Change in volume per atom and distance to the site's neighbours, calculated with SevenNet-0+D3(BJ) in SevenNet, for 10 point defects in crystals that contain carbon. Values are below.

```json
[
  {"crystal": "Si5SnC6", "crystal structure": "R3", "defect": "20% Sb", "change in volume (%)": 8.951, "mean distance to neighbours (Å)": 2.0970},
  {"crystal": "SiC", "crystal structure": "R3m", "defect": "14.3% Bi", "change in volume (%)": 10.364, "mean distance to neighbours (Å)": 2.2750},
  {"crystal": "NaYC2O6", "crystal structure": "C2", "defect": "Ga-doped, cell of 30 atoms", "change in volume (%)": 5.633, "mean distance to neighbours (Å)": 1.7765},
  {"crystal": "TiSiC2", "crystal structure": "P6_3mc", "defect": "Ta-doped, cell of 32 atoms", "change in volume (%)": 0.566, "mean distance to neighbours (Å)": 2.0438},
  {"crystal": "SiC2N4", "crystal structure": "Pn-3m", "defect": "Ga-doped, cell of 56 atoms", "change in volume (%)": 2.652, "mean distance to neighbours (Å)": 1.8784},
  {"crystal": "HfSiC2", "crystal structure": "P3m1", "defect": "Al-doped, cell of 32 atoms", "change in volume (%)": 0.894, "mean distance to neighbours (Å)": 2.0279},
  {"crystal": "Si2Ge2SnC", "crystal structure": "P3m1", "defect": "Sb-doped, cell of 24 atoms", "change in volume (%)": 1.712, "mean distance to neighbours (Å)": 2.6048},
  {"crystal": "ZnGeSeC", "crystal structure": "I2_12_12_1", "defect": "12.5% Li", "change in volume (%)": 0.277, "mean distance to neighbours (Å)": 2.1382},
  {"crystal": "TiSi6C7", "crystal structure": "R3m", "defect": "14.3% B", "change in volume (%)": 3.253, "mean distance to neighbours (Å)": 2.0377},
  {"crystal": "Si7SnC8", "crystal structure": "Cm", "defect": "P-doped, cell of 32 atoms", "change in volume (%)": 3.466, "mean distance to neighbours (Å)": 2.1990}
]
```

Change in volume per atom runs from 0.277 % for ZnGeSeC with 12.5% Li up to 10.364 % for SiC with 14.3% Bi. No clear link between change in volume per atom and distance to the site's neighbours in this table.